The maximum shift of a host atom and gap between filled and empty levels of 7 selenium vacancies were computed with PBEsol. SIESTA was used for all runs, and the table shows the results.

```
crystal     crystal structure                                                                defect  max. shift of a host atom (Å)  gap between filled and empty levels (eV)
Zn3BeSeS3                 R3m                                          Se vacancy, cell of 31 atoms                           0.57                                     1.452
SrSe2                  I4/mcm                                          Se vacancy, cell of 23 atoms                           1.24                                     0.279
Zn5HgSe6                   Pm                            Se vacancy (site 3 of 6), cell of 23 atoms                           0.95                                     0.873
Hg2SeS                   P3m1  Se vacancy, −3% biaxial strain in the (0001) plane, cell of 35 atoms                           0.77                                     0.375
Zn3SeS2                  P3m1                                          Se vacancy, cell of 23 atoms                           0.54                                     1.516
MgZnSe2                   R3m                  Se vacancy (next to 3 Mg and 1 Zn), cell of 27 atoms                           0.62                                     1.821
GaCd2AgSe4             Pmn2_1                            Se vacancy (site 2 of 3), cell of 31 atoms                           1.17                                     0.847
```

The maximum shift of a host atom ranges from 0.54 Å for the Se vacancy in Zn3SeS2 to 1.24 Å for the Se vacancy in SrSe2. In general, a larger gap between filled and empty levels goes with a smaller maximum shift of a host atom. Compare the Se vacancy in Zn5HgSe6 with the Se vacancy in Hg2SeS. The gap between filled and empty levels is 0.873 eV for the Se vacancy in Zn5HgSe6 and 0.375 eV for the Se vacancy in Hg2SeS. The maximum shift of a host atom is 0.95 Å for the Se vacancy in Zn5HgSe6 and 0.77 Å for the Se vacancy in Hg2SeS, so it is larger for the crystal with the larger gap between filled and empty levels. Of the crystals in the table, 4 contain zinc. They average 0.67 Å in maximum shift of a host atom. The remaining crystals average 1.06 Å.